Crystals of four elements and their formation energy, density and mean nearest-neighbour distance

In this section I turn to 12 crystals of four elements. Their formation energy, density and mean nearest-neighbour distance, as listed below, come from calculations with PBE that I carried out in VASP 6.6.1.

```
crystal      structure  formation energy (eV/atom)  density (g/cm³)  mean nearest-neighbour distance (Å)
Hf4SiGe3O16      P-43m                       -2.64            3.355                                1.756
Al3Ga3As5P        P3m1                       -0.42            4.154                                2.456
NaLi2Ag2F5        Imm2                       -2.02            4.508                                2.187
Zn3CdHg2S6          P1                       -0.54            5.383                                2.414
Ti2AlMoC2       P6_3mc                       -0.68            5.386                                2.221
Ti2MoSiC2       P6_3mc                       -0.69            5.652                                2.206
TiNbTe2Se2          Pm                       -0.77            5.728                                2.644
Ti2TaVSi4         Pmmm                       -0.40            6.259                                2.550
Mn2BiSbO6           R3                       -1.43            6.987                                2.034
Al2Ga2CoAu        R-3m                       -0.31            7.242                                2.435
Fe2CoNi8Pd      P4/mmm                       -0.04            9.019                                2.492
ZnW6SiS6           P-6                       -0.12            9.255                                2.512
```

Looking down the table, I see that the crystals with a larger mean nearest-neighbour distance mostly show a higher formation energy too. A counterexample: TiNbTe2Se2 (mean nearest-neighbour distance 2.644 Å, formation energy -0.77 eV/atom) and Al2Ga2CoAu (mean nearest-neighbour distance 2.435 Å, formation energy -0.31 eV/atom). The mean nearest-neighbour distance of TiNbTe2Se2 is larger, yet its formation energy is lower. No crystal in the table exceeds Fe2CoNi8Pd in formation energy (-0.04 eV/atom), and none falls below Hf4SiGe3O16 (-2.64 eV/atom). Although the mean nearest-neighbour distance of NaLi2Ag2F5 (2.187 Å) is close to that of Ti2AlMoC2 (2.221 Å), their formation energies differ markedly, at -2.02 eV/atom and -0.68 eV/atom.

As is typical of PBE, the calculated volumes are usually a little too large, and the densities correspondingly a little too low.